Computed density and volume per atom across crystals that contain zirconium

Calculated density and volume per atom for 6 crystals that contain zirconium (revPBE+D4, the unnamed code). Mean atomic masses were taken from the formulae and are not outputs of the runs.

\begin{tabular}{lrrr}
\hline
crystal & density (g/cm³) & mean atomic mass (u) & volume per atom (Å³) \\
\hline
ZrB2 (P6/mmm) & 6.3 & 38 & 9.9 \\
ZrN (rock salt) & 7.4 & 53 & 11.8 \\
ZrC (rock salt) & 6.7 & 52 & 12.8 \\
BaZrO3 (cubic perovskite) & 6.1 & 55 & 15.0 \\
ZrS (rock salt) & 5.9 & 62 & 17.3 \\
ZrSe2 (CdI2 type) & 5.6 & 83 & 24.6 \\
\hline
\end{tabular}

There is a general tendency here for a larger volume per atom to go with a higher mean atomic mass. Against the trend, ZrC has a mean atomic mass of 52 u, lower than the 53 u of ZrN, even though its volume per atom of 12.8 Å³ is larger than the 11.8 Å³ of ZrN. The largest volume per atom in the table is that of ZrSe2 (24.6 Å³), the smallest that of ZrB2 (9.9 Å³).